**Band gap, effective electron mass and effective hole mass of crystals of three elements, calculated values**

For 7 crystals of three elements, the band gap, effective electron mass and effective hole mass given below were calculated at the PBE+D3 level using VASP 6.6.1. All calculations start from geometries previously relaxed with PBE. The mean atomic mass column follows from the formulas and is not an outcome of the calculations. With PBE+D3, calculated band gaps tend to fall below those obtained by measurement.

| crystal | mean atomic mass (u) | band gap (eV) | electron mass (mₑ) | hole mass (mₑ) |
|---|---|---|---|---|
| ZnSiN2 (R3m) | 30.4 | 0.59 | 0.20 | 0.5 |
| CaClF (P6_3/mmc) | 31.5 | 5.55 | 0.55 | 1.4 |
| Na3Li5Se4 (P-43m) | 35.0 | 2.66 | 0.27 | 0.7 |
| Al2AsP (R3m) | 40.0 | 1.42 | 0.33 | 0.3 |
| Na7LiSe4 (P-43m) | 40.3 | 2.10 | 0.24 | 0.8 |
| Hg2SnF6 (P-31m) | 70.4 | 0.55 | 0.39 | 0.9 |
| Hg4PbS5 (Imm2) | 117.0 | 0.69 | 0.54 | 1.7 |

In general, the effective electron mass is larger where the effective hole mass is larger, although the trend is not strict. The tendency does not hold for Na7LiSe4 compared with Al2AsP. Although the effective hole mass of Na7LiSe4 is larger, 0.8 mₑ as opposed to 0.3 mₑ, its effective electron mass of 0.24 mₑ is smaller than the 0.33 mₑ of Al2AsP. In terms of effective hole mass, Hg4PbS5 (1.7 mₑ) and Al2AsP (0.3 mₑ) mark the two ends of the range.